The table below lists the maximum gap near the Fermi level and change in volume per atom of 10 yttrium-doped crystals. All values were calculated with r2SCAN+D3(BJ) in the unnamed code.

```
crystal     crystal structure                     defect  max. gap near the Fermi level (eV)  change in volume (%)
ThBaBr6                  Pmma  Y-doped, cell of 32 atoms                               2.910                −0.490
ScNbO4                   P2/c  Y-doped, cell of 24 atoms                               4.021                 2.077
SrO2                     Cmcm  Y-doped, cell of 36 atoms                               1.572                −1.353
InSb              zinc blende  Y-doped, cell of 32 atoms                               0.388                 1.326
MgZn2O3                  Pmm2  Y-doped, cell of 48 atoms                               1.761                 2.450
InSe                    P-6m2  Y-doped, cell of 32 atoms                               0.867                 1.622
Sb2Te3                   R-3m  Y-doped, cell of 35 atoms                               0.623                 0.889
SnS2                CdI2 type  Y-doped, cell of 27 atoms                               1.533                −0.689
Sc7InN8                  C2/m  Y-doped, cell of 48 atoms                               0.725                 1.253
BaSrHfTiO6              F-43m  Y-doped, cell of 40 atoms                               3.187                −1.296
```

We see no clear trend connecting the change in volume per atom to the maximum gap near the Fermi level here. Averaged over the 3 crystals that contain indium, the maximum gap near the Fermi level is 0.660 eV. For the remaining crystals the mean is 2.230 eV.